The table below lists the mean nearest-neighbour distance, density and degree of spin polarisation near the Fermi level of 8 crystals that contain iron, as calculated with RPBE in SIESTA 5.4.2.

| crystal | structure | mean nearest-neighbour distance (Å) | density (g/cm³) | degree of spin polarisation (%) |
|---|---|---|---|---|
| MnFePt6 | P4/mmm | 2.777 | 17.3 | 4.72 |
| FeNiPt2 | P4/mmm | 2.693 | 14.9 | 58.44 |
| FePt | CsCl type | 2.674 | 14.2 | 79.69 |
| FeNiIr2 | P4/mmm | 2.632 | 15.7 | 9.64 |
| Fe2CoPd | P4/mmm | 2.542 | 8.8 | 56.30 |
| FeCo2Ni | P4/mmm | 2.503 | 8.3 | 75.17 |
| La2FeBiO6 | P-6m2 | 2.221 | 6.2 | 1.19 |
| Fe2BSb | P2_1 | 2.203 | 6.9 | 43.97 |

The mean nearest-neighbour distance gives little indication of the degree of spin polarisation near the Fermi level here, since the two do not follow each other in any clear way.